Computed band gap and ionisation energy of selected sheets that contain selenium

Calculations with PBEsol+D3 in SIESTA were carried out for 9 sheets that contain selenium, and the resulting band gap and ionisation energy are collected below. The crystal structures had been relaxed beforehand with PBE+D3(BJ).

```
crystal               form  band gap (eV)  ionisation energy (eV)
Sn3Se2S4      single layer           1.22                    6.44
In2SeS            2 layers           1.25                    5.75
BiSbTeSe2         2 layers           0.69                    5.55
Bi2Sb2Te3Se3  single layer           0.74                    5.33
MgIn2Se4          2 layers           0.49                    5.27
GaSe              4 layers           1.15                    5.13
As2Se3            2 layers           0.74                    5.10
BiSb3Te4Se2       2 layers           0.42                    4.88
BiSb5Te6Se3       2 layers           0.42                    4.82
```

- Averaged over the 4 crystals that contain tellurium, the band gap is 0.57 eV. For the remaining crystals the average is 0.97 eV.
- The band gap and the ionisation energy tend to rise together, with a larger band gap usually accompanied by a higher ionisation energy.
- One departure from this is found for GaSe compared with BiSbTeSe2. The band gap is larger for GaSe (1.15 eV against 0.69 eV), but the ionisation energy is lower (5.13 eV against 5.55 eV).